**Table of minimum direct gap and electron affinity for films with (110) faces**

The following values of minimum direct gap and electron affinity for 15 films with (110) faces are calculated, not measured. The calculations used PBE+D3(BJ) as implemented in VASP. The crystal structures were relaxed beforehand with PBEsol.

| crystal | crystal structure | film | minimum direct gap (eV) | electron affinity (eV) |
|---|---|---|---|---|
| KF(110) | rock salt | 9.4 Å | 4.65 | 0.939 |
| CsRbCl2(110) | P4/mmm | 13.5 Å | 4.63 | 1.114 |
| CsI(110) | CsCl type | 9.6 Å | 3.39 | 1.484 |
| KHS(110) | P2_1/m | 9.5 Å | 3.24 | 1.364 |
| MgZnO2(110) | P4/mmm | 10.6 Å | 2.71 | 3.157 |
| SiC(110) | zinc blende | 9.2 Å, H-capped | 2.02 | 3.096 |
| C(110) | diamond | 22.7 Å, H-capped | 1.95 | 1.002 |
| GaAs(110) | zinc blende | 4.0 Å | 1.72 | 3.669 |
| CdSe(110) | zinc blende | 6.5 Å | 1.52 | 4.065 |
| Cu5Cl3F2(110) | – | 9 Å, F at the surface | 1.20 | 4.045 |
| GaCuSe2(110) | I-42d | 7.9 Å | 1.12 | 3.998 |
| Cu5Br2Cl3(110) | – | 9 Å, Br at the surface | 1.12 | 3.974 |
| Cu5I2Cl3(110) | – | 9 Å, I at the surface | 0.87 | 3.700 |
| Sn2SeS3(110) | Imm2 | 10.5 Å | 0.71 | 5.122 |
| InAs(110) | zinc blende | 12.9 Å | 0.60 | 4.231 |

Of the crystals listed, KF(110) has the largest minimum direct gap (4.65 eV) and InAs(110) the smallest (0.60 eV). Crystals with a larger minimum direct gap generally have a smaller electron affinity, though not without exception. CdSe(110) and Cu5I2Cl3(110) run against this trend. The minimum direct gap of CdSe(110) is larger (1.52 eV versus 0.87 eV), while its electron affinity is larger (4.065 eV versus 3.700 eV). The same departure is seen for CsI(110) relative to C(110), where CsI(110) has the larger minimum direct gap (3.39 eV against 1.95 eV) and yet an electron affinity that is larger (1.484 eV versus 1.002 eV). The 4 crystals that contain copper have a mean minimum direct gap of 1.08 eV. For the remainder the mean is 2.47 eV.